We calculated the minimum direct gaps of 13 crystals that contain germanium with r2SCANh in VASP. The table gives the values. All structures used here had first been relaxed with r2SCAN. No calculation was needed for the mean atomic mass, which followed from the formula.

| crystal | minimum direct gap (eV) | mean atomic mass (u) |
|---|---|---|
| Ge2PbSe3 (Immm) | 0.51 | 98.2 |
| Zr2NiPtGe2 (P-4m2) | 1.25 | 96.9 |
| Ti2NiPtGe2 (P-4m2) | 1.19 | 82.5 |
| Ge6TeSe5 (C2/m) | 0.47 | 79.9 |
| Ge2PbS3 (Immm) | 0.46 | 74.8 |
| SiGe7 (Pmn2_1) | 0.71 | 67.1 |
| SiGe5 (P-3m1) | 0.71 | 65.2 |
| SiGe (P-6m2) | 1.28 | 50.4 |
| SiGe (zinc blende) | 2.66 | 50.4 |
| GeSn3O8 (Pmmm) | 2.52 | 46.4 |
| ZrGeO4 (P2_1) | 4.83 | 38.0 |
| GeO2 (P6_222) | 5.03 | 34.9 |
| Ti3GeO8 (Pmmm) | 2.76 | 28.7 |

Of the crystals in the table, GeO2 had the largest minimum direct gap, at 5.03 eV, and Ge2PbS3 the smallest minimum direct gap, at 0.46 eV. Across the table, the minimum direct gap was generally smaller for crystals whose mean atomic mass was higher. Comparing Zr2NiPtGe2 with Ge2PbS3 went against the tendency: the mean atomic mass of Zr2NiPtGe2 was higher (96.9 u against 74.8 u), yet its minimum direct gap was larger (1.25 eV against 0.46 eV). The 4 crystals that contain oxygen had a mean minimum direct gap of 3.79 eV, against 1.03 eV for the remaining crystals.